### Table of density, mean nearest-neighbour distance and formation energy for crystals that contain indium

PET-OMAD-S calculations in UPET 0.3.1 supplied the density, mean nearest-neighbour distance and formation energy of the 9 crystals that contain indium in the following table. The mean atomic mass is not a calculated result. It follows directly from the chemical formula.

```
crystal	density (g/cm³)	mean nearest-neighbour distance (Å)	formation energy (eV/atom)	mean atomic mass (u)
InAu3 (Fm-3m)	16.32	2.8568	-0.092	176.4
In2Ag2Au (Aea2)	10.37	2.7430	0.033	128.5
YAlIn2N4 (I4/mmm)	6.88	2.1439	-0.607	50.2
In5Te3S2 (I4/mmm)	6.45	2.8465	-0.329	102.1
Sc2Al3In2N7 (Cm)	5.67	2.0622	-1.004	35.6
AlIn (P4/mmm)	5.57	3.0642	0.162	70.9
Ti3InGe (Pm-3m)	5.40	2.5282	0.114	66.2
Al3In3As2N4 (P3m1)	5.23	2.1139	-0.271	52.6
Al5InN6 (C2/m)	5.12	2.0323	-1.030	27.8
```

On the whole, the mean atomic mass is higher where the density is higher. An exception is YAlIn2N4: its density is higher than that of AlIn (6.88 g/cm³ against 5.57 g/cm³), yet its mean atomic mass is lower (50.2 u against 70.9 u). AlIn has heavier atoms than YAlIn2N4, yet it is less dense. The reason is that each atom occupies more space, 21.12 Å³ as opposed to 12.12 Å³. Averaged over the 5 crystals that contain aluminium, the density is 5.69 g/cm³, against 9.63 g/cm³ for the others. InAu3 shows the highest density in the table (16.32 g/cm³), Al5InN6 the lowest (5.12 g/cm³).

Whether all of these crystals can actually be made is not established by calculations of this kind, and some exist only as theoretical structures.